Calculated outward shift of the neighbours and maximum shift of a host atom for antimony vacancies in crystals that contain selenium

Calculated with PET-OMat-S+D3(BJ) in UPET: outward shift of the neighbours and maximum shift of a host atom of 11 antimony vacancies in crystals that contain selenium.

```
crystal	crystal structure	defect	mean outward shift of neighbours (Å)	max. shift of a host atom (Å)
Bi2Sb2Te5Se	R3m	Sb vacancy (next to 3 Se and 3 Te), cell of 29 atoms	0.095	0.2
BiSb3Te3Se3	Cm	Sb vacancy (next to 4 Se and 2 Te), cell of 29 atoms	0.058	0.4
Sb4SeS5	Cm	Sb vacancy (site 4 of 4), cell of 29 atoms	0.019	0.2
BiSb3Se6	R3m	Sb vacancy (site 2 of 3), cell of 29 atoms	0.009	0.2
BiSb3Te5Se	Cm	Sb vacancy (site 3 of 3), cell of 29 atoms	0.005	0.2
Sb4Te3Se2S	–	Sb vacancy (next to 2 S, 3 Se and 1 Te), sheet, cell of 19 atoms	0.004	0.4
Sb2Se3	Pnma	Sb vacancy (6-fold site), cell of 39 atoms	-0.010	0.3
Sb4Te5Se	R-3m	Sb vacancy (next to 3 Se and 3 Te), cell of 29 atoms	-0.035	0.2
Sb6Te8Se	Cm	Sb vacancy (site 1 of 6), cell of 29 atoms	-0.039	0.2
BiSbTe2Se	R3m	Sb vacancy (site 1 of 2), cell of 29 atoms	-0.053	0.2
BiSb3Te4Se2	–	Sb vacancy (next to 3 Se and 3 Te), sheet, cell of 19 atoms	-0.063	0.3
```

Of all entries, the Sb vacancy in Bi2Sb2Te5Se shows the largest outward shift of the neighbours (0.095 Å) and the Sb vacancy in BiSb3Te4Se2 the smallest (-0.063 Å). Across these crystals, outward shift of the neighbours does not follow maximum shift of a host atom in any clear way.